Computed surface energy and mean nearest-neighbour distance of films that contain gold

The table below lists the surface energy and mean nearest-neighbour distance of 9 films that contain gold. All values were calculated with PBEsol in the unnamed plane-wave code.

```
crystal            crystal structure    film  surface energy (J/m²)  mean nearest-neighbour distance (Å)
Ag2Au7(0001)                   P-31m  14.2 Å                  0.909                                2.865
In8Ag3Au(111)                  Pm-3m   7.6 Å                  0.618                                2.806
AuSn(10-10)                NiAs type  18.8 Å                  0.677                                2.795
AgAu3(010)                      C2/m   4.3 Å                  1.276                                2.794
CuAu2Sn3(11-20)                 R-3c  11.1 Å                  0.782                                2.663
Li2Mg4CoAu(11-20)               R-3m   4.5 Å                  0.908                                2.625
LaCuAuGe2(100)                 I-4m2   8.5 Å                  1.305                                2.612
AlAu4(10-11)                    R-3m   5.1 Å                  0.998                                2.606
Cs2CuAuO2(010)                  C2/m  11.6 Å                  0.214                                2.199
```

Among these crystals the mean nearest-neighbour distance is largest for Ag2Au7(0001) and smallest for Cs2CuAuO2(010), with values of 2.865 Å and 2.199 Å. In this table the surface energy and the mean nearest-neighbour distance show no clear relation to each other.